For a first look at crystals of two elements, the table shows the volume per atom and maximum zone-centre phonon frequency without LO shift of 14 of them, as calculated with SCAN in GPAW. The mean atomic mass is worked out from the formula, not from the calculations.

```
crystal     structure  mean atomic mass (u)  volume per atom (Å³)  max. phonon at Γ, no LO shift (cm⁻¹)
BP        zinc blende                  20.9                 11.62                                 834.6
Li2Se    antifluorite                  31.0                 17.95                                 345.6
Al3Cu      Cu3Au type                  36.1                 14.66                                 326.2
CoSi2        fluorite                  38.4                 12.49                                 345.0
Al3Rh      Cu3Au type                  46.0                 14.15                                 354.3
NbC         rock salt                  52.5                 11.15                                 507.2
RbCl        rock salt                  60.5                 35.43                                 135.3
AlSb      zinc blende                  74.4                 29.12                                 320.5
CsCl        rock salt                  84.2                 42.05                                  83.0
GaSb      zinc blende                  95.7                 28.40                                 227.4
GeTe              R3m                 100.1                 26.34                                 127.2
CdTe        rock salt                 120.0                 27.63                                  72.8
TaGe      zinc blende                 126.8                 24.12                                 249.7
ZnAu        CsCl type                 131.2                 15.37                                 136.0
```

The highest maximum zone-centre phonon frequency without LO shift belongs to BP (834.6 cm⁻¹), and the lowest to CdTe (72.8 cm⁻¹). Crystals with a higher maximum zone-centre phonon frequency without LO shift mostly have a smaller volume per atom. The trend is not followed by RbCl and CdTe. The maximum zone-centre phonon frequency without LO shift of RbCl is higher (135.3 cm⁻¹, against 72.8 cm⁻¹ for CdTe), while the volume per atom of RbCl, at 35.43 Å³, is larger than the 27.63 Å³ of CdTe.